Listed below are 16 point defects in crystals that contain fluorine together with their defect formation energy, maximum shift of a host atom and outward shift of the neighbours. Each value comes from a calculation with MACE-MPA-0 in MACE 0.3.16.

| crystal | crystal structure | defect | defect formation energy (eV) | max. shift of a host atom (Å) | mean outward shift of neighbours (Å) |
|---|---|---|---|---|---|
| CsCaF3 | cubic perovskite | Ca-on-Cs antisite, cell of 35 atoms | -0.8 | 0.63 | -0.16 |
| Cs4PtIrF12 | P-3m1 | Cs vacancy (site 2 of 2), cell of 35 atoms | 4.4 | 0.58 | 0.10 |
| CsHF2 | I4/mcm | Cs vacancy, cell of 31 atoms | 4.3 | 0.49 | 0.26 |
| KAgGeF6 | F-43m | Ge vacancy, cell of 35 atoms | 9.6 | 0.47 | 0.47 |
| K2MgZnF6 | Fm-3m | Mg-on-K antisite, cell of 30 atoms | 1.1 | 0.44 | -0.07 |
| BaPdF4 | I4/mcm | Ba vacancy, cell of 23 atoms | 9.6 | 0.33 | 0.22 |
| InF3 | R-3c | F vacancy, cell of 31 atoms | 0.6 | 0.24 | 0.11 |
| Li2HfF6 | P-31m | Li vacancy, cell of 26 atoms | 5.6 | 0.15 | 0.13 |
| CsHgF3 | P4/mmm | Cs vacancy, −1.2% biaxial strain in the (001) plane, cell of 29 atoms | 4.6 | 0.15 | 0.13 |
| SrZnSbF | P4/nmm | Zn-on-Sb antisite, cell of 32 atoms | 1.2 | 0.15 | -0.15 |
| CsBe2BO3F2 | R32 | B vacancy, cell of 35 atoms | 10.8 | 0.13 | 0.13 |
| MgF2 | P4_2/mnm | Mg vacancy, −2.4% biaxial strain in the (001) plane, cell of 23 atoms | 12.6 | 0.12 | 0.11 |
| CaF2 | fluorite | F vacancy, cell of 23 atoms | 0.5 | 0.08 | 0.04 |
| ScF3 | ReO3 type | F vacancy, cell of 31 atoms | 0.6 | 0.07 | 0.02 |
| CsRbGeF6 | F-43m | Cs vacancy, cell of 35 atoms | 5.2 | 0.07 | 0.07 |
| AlGaF6 | P4/mmm | Al-on-Ga antisite, cell of 32 atoms | -3.8 | 0.06 | -0.06 |

The defect formation energy ranges from -3.8 eV for the Al-on-Ga antisite in AlGaF6 to 12.6 eV for the Mg vacancy in MgF2. In most cases, a larger outward shift of the neighbours goes together with a higher defect formation energy. Compare the Cs vacancy in CsHF2 and the Mg vacancy in MgF2: the outward shift of the neighbours is larger for the Cs vacancy in CsHF2 (0.26 Å as opposed to 0.11 Å), yet the defect formation energy of the Cs vacancy in CsHF2 is lower, at 4.3 eV against 12.6 eV. A further exception appears for the F vacancy in CaF2 and the Zn-on-Sb antisite in SrZnSbF. Although the outward shift of the neighbours of the F vacancy in CaF2 (0.04 Å) is larger than that of the Zn-on-Sb antisite in SrZnSbF (-0.15 Å), the defect formation energy of the F vacancy in CaF2, 0.5 eV, is lower than the 1.2 eV found for the Zn-on-Sb antisite in SrZnSbF.

Defect energies are for neutral defects, with atoms exchanged with the pure elements.